A table of band gap, electron affinity and ionisation energy for films that contain aluminium

The values in the table below are the band gap, electron affinity and ionisation energy of 10 films that contain aluminium, calculated with PBE using CP2K. Before these calculations, the structures were relaxed with PBEsol.

```json
[
  {"crystal": "TaAlO4(001)", "crystal structure": "C2/m", "film": "18.5 Å", "band gap (eV)": 3.91, "electron affinity (eV)": 2.915, "ionisation energy (eV)": 6.8},
  {"crystal": "AlGaIn2O6(11-20)", "crystal structure": "R-3", "film": "7.9 Å", "band gap (eV)": 1.38, "electron affinity (eV)": 5.183, "ionisation energy (eV)": 6.6},
  {"crystal": "ScAlO3(001)", "crystal structure": "Pnma", "film": "4.9 Å", "band gap (eV)": 3.38, "electron affinity (eV)": 2.911, "ionisation energy (eV)": 6.3},
  {"crystal": "GaAlN2(11-20)", "crystal structure": "R3m", "film": "6.3 Å", "band gap (eV)": 2.08, "electron affinity (eV)": 3.701, "ionisation energy (eV)": 5.8},
  {"crystal": "Al2AsP(11-20)", "crystal structure": "R3m", "film": "11.8 Å", "band gap (eV)": 1.11, "electron affinity (eV)": 4.503, "ionisation energy (eV)": 5.6},
  {"crystal": "Al3Ga2P4N(010)", "crystal structure": "Cm", "film": "5.6 Å", "band gap (eV)": 0.65, "electron affinity (eV)": 4.929, "ionisation energy (eV)": 5.6},
  {"crystal": "Al4AsP3(010)", "crystal structure": "Cm", "film": "5.9 Å", "band gap (eV)": 0.31, "electron affinity (eV)": 5.154, "ionisation energy (eV)": 5.5},
  {"crystal": "AlGaInP3(11-20)", "crystal structure": "P3m1", "film": "9.9 Å", "band gap (eV)": 1.06, "electron affinity (eV)": 4.343, "ionisation energy (eV)": 5.4},
  {"crystal": "Al2SbAs(11-20)", "crystal structure": "P3m1", "film": "8.4 Å", "band gap (eV)": 1.33, "electron affinity (eV)": 3.885, "ionisation energy (eV)": 5.2},
  {"crystal": "Al2GaSb3(11-20)", "crystal structure": "P3m1", "film": "4.4 Å", "band gap (eV)": 1.32, "electron affinity (eV)": 3.721, "ionisation energy (eV)": 5.0}
]
```

The largest band gap belongs to TaAlO4(001) and the smallest band gap belongs to Al4AsP3(010), with values of 3.91 eV and 0.31 eV. The band gap tends to move opposite to the electron affinity, in the sense that crystals whose electron affinity is larger mostly have a smaller band gap. An example that does not follow the pattern is AlGaIn2O6(11-20), whose electron affinity of 5.183 eV exceeds the 4.343 eV of AlGaInP3(11-20), while the band gap of AlGaIn2O6(11-20) (1.38 eV) is larger than that of AlGaInP3(11-20) (1.06 eV). The 3 crystals that contain oxygen have a mean band gap of 2.89 eV, while the others average 1.12 eV.